Table of densities of states near the Fermi level, crystals that contain gold

Calculated values (PBE, SIESTA) of the densities of states near the Fermi level are tabulated for 13 crystals that contain gold. The calculations used structures previously relaxed with PBEsol. The mean atomic mass requires no calculation beyond the formula.

| crystal | structure | DOS within 0.2 eV of the Fermi level (states/eV per atom) | mean atomic mass (u) |
|---|---|---|---|
| TiAg2Au | P4/mmm | 0.666 | 115.1 |
| TiAu2 | I4/mmm | 0.559 | 147.3 |
| CoAuSb4 | P2/m | 0.420 | 123.8 |
| Al3Ni2Au3 | P4mm | 0.392 | 98.7 |
| Tl2Au | I4/mcm | 0.391 | 201.9 |
| Hf2Au | I4/mmm | 0.354 | 184.7 |
| Ga3Au | Amm2 | 0.349 | 101.5 |
| AgAuSn | I4/mmm | 0.343 | 141.2 |
| In3Ag3AuSb | Pmm2 | 0.341 | 123.3 |
| Ag2AuSb2 | Aea2 | 0.291 | 131.2 |
| Mn2NiAuSb2 | R3m | 0.235 | 101.5 |
| Ag2Au3 | Immm | 0.235 | 161.3 |
| Ag3Au | Pmmn | 0.234 | 130.1 |

The density of states near the Fermi level of TiAg2Au, 0.666 states/eV per atom, is the highest density of states near the Fermi level in the table. At the other end stands Ag3Au with 0.234 states/eV per atom. No clear relation between the density of states near the Fermi level and the mean atomic mass is seen in this table. A clear difference in the mean atomic mass (98.7 u against 201.9 u) is found between Al3Ni2Au3 and Tl2Au, despite almost equal densities of states near the Fermi level (0.392 states/eV per atom against 0.391 states/eV per atom).